## Band gaps of crystals of space group P-4m2

This table gives 10 crystals of space group P-4m2 with their band gaps, calculated in VASP with HSE03. Before these runs, each structure was relaxed with PBE. Mean atomic mass is taken from the formula alone.

| crystal | mean atomic mass (u) | band gap (eV) |
|---|---|---|
| B2AsN | 27.64 | 0.480 |
| ScNbO4 | 33.64 | 2.972 |
| YNbO4 | 40.97 | 2.795 |
| Zr2HfTiO8 | 44.73 | 3.468 |
| LaNbO4 | 49.30 | 2.452 |
| LuNbO4 | 55.31 | 2.880 |
| Al2SbAs | 62.66 | 1.177 |
| ZrHf3O8 | 62.89 | 5.688 |
| Zn3Sn2PbP6 | 68.88 | 0.684 |
| In2AsP | 83.88 | 0.494 |

Here band gap says little about mean atomic mass.